# Computed band gaps of crystals that contain scandium

For 15 crystals that contain scandium, I calculated the band gaps with r2SCAN in VASP, and the results are in the table below. The crystal structures were relaxed with PBEsol before these calculations. Only the mean atomic mass is not a result of the calculations, since it follows from the formula.

| crystal | mean atomic mass (u) | band gap (eV) |
|---|---|---|
| ScAuSi (P-62m) | 90.00 | 0.00 |
| La2LuScO6 (Pm) | 59.37 | 3.85 |
| Sc2O3 (R-3) | 27.58 | 4.72 |
| ScGaN2 (P4/mmm) | 35.67 | 0.00 |
| ScPb2AsO6 (P4/mmm) | 63.03 | 0.23 |
| ScNiSb (half-Heusler) | 75.14 | 0.35 |
| ScZrPd4 (F-43m) | 93.64 | 0.00 |
| Sc2TeSe (R-3m) | 74.12 | 0.00 |
| ScIn2Cu3O6 (C2/m) | 46.77 | 1.23 |
| ScGa2InN4 (R3m) | 44.41 | 1.73 |
| Y3Sc2GaN6 (Cm) | 42.53 | 0.83 |
| ScAlN2 (I4_1/amd) | 24.99 | 1.38 |
| LuScGaAu (F-43m) | 121.65 | 0.00 |
| GdScFe4 (F-43m) | 70.93 | 0.00 |
| Ba2Sc2As2C (P-6m2) | 75.20 | 0.00 |

On average, the band gap is 2.51 eV for the 4 crystals that contain oxygen and 0.39 eV for the others. Where the band gap is larger, the mean atomic mass tends to be lower. Compare ScNiSb with ScGaN2. The band gap of ScNiSb is larger (0.35 eV against 0.00 eV), and still its mean atomic mass of 75.14 u is higher than that of ScGaN2, which is 35.67 u. Comparing La2LuScO6 with Y3Sc2GaN6 also breaks the pattern. With 3.85 eV, La2LuScO6 has the larger band gap of the two (against 0.83 eV for Y3Sc2GaN6), while its mean atomic mass of 59.37 u is higher than the 42.53 u of Y3Sc2GaN6.